The table lists the effective hole mass, mean nearest-neighbour distance, effective electron mass and density of 8 crystals that contain boron, all calculated with rVV10 in the unnamed plane-wave code.

```
crystal,hole mass (mₑ),mean nearest-neighbour distance (Å),electron mass (mₑ),density (g/cm³)
Al3B4N7 (Cm),1.368,1.530,0.470,2.4
InB2N3 (Fmm2),1.129,1.572,0.756,4.4
InB2PN2 (Cm),1.097,1.649,0.381,3.6
ScBN2 (Pmma),0.688,1.616,0.347,3.4
AlB5P6 (P-62m),0.687,1.907,0.303,2.0
AlGaBN3 (P-3m1),0.504,1.743,0.331,3.0
AlBPN (P-6m2),0.234,1.834,0.230,2.1
B6P5N (P-62m),0.221,1.728,0.206,2.0
```

A mean density of 2.4 g/cm³ was found for the 4 crystals that contain aluminium, compared with 3.4 g/cm³ for the remaining ones. The density tended to follow the effective electron mass. Crystals whose effective electron mass was larger generally showed a higher density. Al3B4N7 and ScBN2 went against this. With an effective electron mass of 0.470 mₑ, Al3B4N7 exceeded ScBN2, at 0.347 mₑ, yet the density of Al3B4N7 was 2.4 g/cm³ and thus lower than the 3.4 g/cm³ of ScBN2.